## Volume per atom and density computed for a set of crystals of two elements

The volume per atom and density given here for 7 crystals of two elements are results of LDA-PZ calculations run in ABINIT. The mean atomic mass follows from the chemical formula alone.

| crystal | volume per atom (Å³) | mean atomic mass (u) | density (g/cm³) |
|---|---|---|---|
| TiB2 (P6/mmm) | 8.2 | 23.2 | 4.68 |
| FeSi2 (P4/mmm) | 11.9 | 37.3 | 5.19 |
| YAl3 (Cu3Au type) | 18.4 | 42.5 | 3.84 |
| ZnCu (CsCl type) | 11.8 | 64.5 | 9.06 |
| RuSi (CsCl type) | 12.2 | 64.6 | 8.80 |
| YSe (rock salt) | 22.4 | 83.9 | 6.21 |
| WC (WC type) | 10.2 | 97.9 | 16.02 |

The density and the mean atomic mass tend to rise together across the table. An exception appears when ZnCu is compared with YSe. With a density of 9.06 g/cm³ against 6.21 g/cm³, ZnCu has the higher density, while its mean atomic mass (64.5 u) is lower than that of YSe (83.9 u). The mean atomic mass of YSe is higher than that of ZnCu. Even so, YSe has the lower density. The reason is the volume per atom, which is 22.4 Å³ for YSe and 11.8 Å³ for ZnCu. This difference in volume outweighs the difference in mass. Among these crystals, the density is highest for WC (16.02 g/cm³) and lowest for YAl3 (3.84 g/cm³). With LDA-PZ, calculated volumes usually come out slightly too small. This makes the densities slightly too high.